Below are 13 crystals of three elements with their formation energies. The values come from PBEsol calculations run in Quantum ESPRESSO. The mean atomic mass comes from the formula alone, not from the calculations.

| crystal | structure | formation energy (eV/atom) | mean atomic mass (u) |
|---|---|---|---|
| HfPbO3 | I4/m | −2.55 | 86.74 |
| Ga3InO6 | R32 | −1.82 | 42.00 |
| K2LiF6 | P-62m | −1.61 | 22.12 |
| MgRe4O8 | R-3m | −1.44 | 69.01 |
| Li3SbS4 | I-43m | −0.74 | 33.85 |
| Co3PtSi8 | Cmmm | −0.55 | 49.71 |
| NbWSi4 | Cmmm | −0.51 | 64.85 |
| TiHgN2 | P6_3/mmc | −0.45 | 69.12 |
| AlGa4P5 | I-4m2 | −0.44 | 46.07 |
| Al3SbP2 | Imm2 | −0.39 | 44.11 |
| Nb6GaPt | Pm-3 | −0.33 | 102.78 |
| AlAgTe2 | P-4m2 | −0.25 | 97.51 |
| Cr2AlC | P6_3/mmc | −0.23 | 35.75 |

Sorted by formation energy, the crystals show no orderly pattern in their mean atomic masses. The 3 crystals that contain oxygen have a mean formation energy of −1.94 eV/atom. For the others, the mean is −0.55 eV/atom. The formation energy is highest for Cr2AlC, at −0.23 eV/atom, and lowest for HfPbO3, at −2.55 eV/atom.